### Crystals of three elements: minimum direct gap and density

We calculate the minimum direct gap and density of 13 crystals of three elements with rVV10, using the unnamed plane-wave code, and collect the values in the table below.

```
crystal  structure  minimum direct gap (eV)  density (g/cm³)
WMoSe4        Pmma                    1.099              7.7
Bi2Te2S       R-3m                    0.145              7.1
Pb3SeO6       Cmcm                    1.676              6.8
HfSeS         P3m1                    1.569              6.6
CdSn5O6         Pm                    1.395              6.0
Sn2SeS      Pmn2_1                    0.972              5.3
ZnMoO4        C2/c                    2.650              5.1
ZnSnSe2      P-6m2                    0.355              4.6
ZnSiSe3         Cm                    0.347              4.5
GeSnS4       P-3m1                    0.927              4.0
ZrTiS6          Pm                    0.681              3.4
AlB2P3        Amm2                    0.986              2.0
FeC5O5        C2/c                    3.397              2.0
```

Splitting the table, we find a mean density of 5.9 g/cm³ for the 6 crystals that contain selenium and of 4.2 g/cm³ for the rest. The table shows no clear relation between the density and the minimum direct gap.